This table holds calculated values of net spin moments per atom for 6 crystals with the Heusler structure that contain silicon. The calculations used r2SCAN and were run in the unnamed plane-wave code. Mean atomic masses are taken from the formulas and do not depend on the calculations.

| crystal | net moment per atom (μB) | mean atomic mass (u) |
|---|---|---|
| VCo2Si | 0.75 | 49.22 |
| MnFe2Si | 0.75 | 48.68 |
| CrCo2Si | 1.00 | 49.49 |
| Co2ReSi | 1.19 | 83.04 |
| MnCo2Si | 1.25 | 50.22 |
| FeCo2Si | 1.50 | 50.45 |

CrCo2Si and FeCo2Si have nearly the same mean atomic mass, 49.49 u and 50.45 u, but clearly different net spin moments per atom, 1.00 μB and 1.50 μB. The mean atomic mass and the net spin moment per atom tend to move together. Where the mean atomic mass is higher, the net spin moment per atom is mostly larger too. Co2ReSi and MnCo2Si go against this tendency. Co2ReSi has the higher mean atomic mass (83.04 u against 50.22 u), yet its net spin moment per atom, 1.19 μB, is smaller than that of MnCo2Si, 1.25 μB.